This table holds calculated values, not measured ones: the densities of states near the Fermi level of 8 crystals of space group R3m that contain lead, obtained with PBE in CP2K. All structures come from an earlier relaxation with PBEsol. The column for mean atomic mass needs no calculation. It follows from the formula of each crystal.

```
crystal    mean atomic mass (u)  DOS within 0.2 eV of the Fermi level (states/eV per atom)
Si7Pb                     50.47                                                        0.1
GePb2C                   124.76                                                        0.2
Ge5Pb4C                  120.40                                                        0.2
SrPbS3                    78.20                                                        0.3
HfPbO2                   104.42                                                        0.4
ScPb3B3                   99.86                                                        0.6
RuPbAs2                  114.53                                                        0.8
CaRu2PbO6                 54.54                                                        1.0
```

The highest density of states near the Fermi level in the table belongs to CaRu2PbO6, at 1.0 states/eV per atom, and the lowest to Si7Pb, at 0.1 states/eV per atom. There is no clear tendency linking the mean atomic masses and the densities of states near the Fermi level of these crystals.